Results for films with (001) faces that contain tin: mean nearest-neighbour distance and surface energy

For 8 films with (001) faces that contain tin, the mean nearest-neighbour distance and surface energy come from calculations with PET-OMat-S in UPET 0.3.1. The table collects them.

| crystal | crystal structure | film | mean nearest-neighbour distance (Å) | surface energy (J/m²) |
|---|---|---|---|---|
| CuAgAu2Sn2(001) | Immm | 13.5 Å | 2.818 | 0.542 |
| MnAl2ReSn2(001) | P-4m2 | 12.2 Å | 2.665 | 0.734 |
| PtSn4(001) | Ccce | 9.8 Å | 2.710 | 0.544 |
| Ni2AuSn(001) | Cmcm | 4.3 Å | 2.595 | 0.977 |
| Ti3Sn2Sb2(001) | C2/m | 10.7 Å | 2.778 | 0.539 |
| SnO2(001) | rutile | 6.4 Å | 2.010 | 1.633 |
| SnTe(001) | rock salt | 12.6 Å | 2.988 | 0.106 |
| SnC(001) | rock salt | 11.9 Å | 2.346 | 0.669 |

In general, a larger mean nearest-neighbour distance goes with a lower surface energy. CuAgAu2Sn2(001) and Ti3Sn2Sb2(001) go against this. CuAgAu2Sn2(001) has a larger mean nearest-neighbour distance (2.818 Å against 2.778 Å), yet its surface energy is higher (0.542 J/m² against 0.539 J/m²).